Point defects in crystals that contain silicon: change in volume per atom and distance to the site's neighbours

The table below gives calculated values of the change in volume per atom and distance to the site's neighbours for 14 point defects in crystals that contain silicon. All calculations used r2SCAN as implemented in VASP.

```json
[
  {"crystal": "TaSi2", "crystal structure": "P6_222", "defect": "In-doped, cell of 27 atoms", "change in volume (%)": 2.46, "mean distance to neighbours (Å)": 2.9117},
  {"crystal": "HfTiSi4", "crystal structure": "Amm2", "defect": "25% Ga", "change in volume (%)": 2.11, "mean distance to neighbours (Å)": 2.6821},
  {"crystal": "SiSn", "crystal structure": "P3m1", "defect": "16.7% Al", "change in volume (%)": 1.61, "mean distance to neighbours (Å)": 2.6809},
  {"crystal": "Co3IrSi4", "crystal structure": "R3", "defect": "25% Ge", "change in volume (%)": 2.87, "mean distance to neighbours (Å)": 2.6248},
  {"crystal": "WSi2", "crystal structure": "P6_222", "defect": "16.7% N", "change in volume (%)": -1.78, "mean distance to neighbours (Å)": 2.5761},
  {"crystal": "Ni2PtIrSi4", "crystal structure": "Pm", "defect": "6.25% As", "change in volume (%)": 0.88, "mean distance to neighbours (Å)": 2.5611},
  {"crystal": "Co2NiRuSi8", "crystal structure": "P4/mmm", "defect": "Ga-doped, cell of 24 atoms", "change in volume (%)": 3.69, "mean distance to neighbours (Å)": 2.5191},
  {"crystal": "NiRuSi2", "crystal structure": "Pmn2_1", "defect": "12.5% Al", "change in volume (%)": 0.95, "mean distance to neighbours (Å)": 2.5060},
  {"crystal": "Si3Ge5", "crystal structure": "P3m1", "defect": "20% Al", "change in volume (%)": 0.88, "mean distance to neighbours (Å)": 2.4945},
  {"crystal": "SiGe", "crystal structure": "zinc blende", "defect": "25% Au", "change in volume (%)": 3.36, "mean distance to neighbours (Å)": 2.4822},
  {"crystal": "SrSi2", "crystal structure": "P4_132", "defect": "6.25% Ge", "change in volume (%)": 0.78, "mean distance to neighbours (Å)": 2.4611},
  {"crystal": "SiC", "crystal structure": "wurtzite", "defect": "As-doped, cell of 36 atoms", "change in volume (%)": 4.36, "mean distance to neighbours (Å)": 2.2171},
  {"crystal": "Si2Ge3Sn", "crystal structure": "Pmn2_1", "defect": "B-doped, cell of 24 atoms", "change in volume (%)": -3.54, "mean distance to neighbours (Å)": 2.1415},
  {"crystal": "TiSiC2", "crystal structure": "P3m1", "defect": "6.25% B", "change in volume (%)": 1.26, "mean distance to neighbours (Å)": 2.0299}
]
```

Among the crystals listed, the largest distance to the site's neighbours is found for In-doped TaSi2, at 2.9117 Å, while TiSiC2 with 6.25% B has the smallest, at 2.0299 Å. Within this set, the change in volume per atom shows no evident dependence on the distance to the site's neighbours.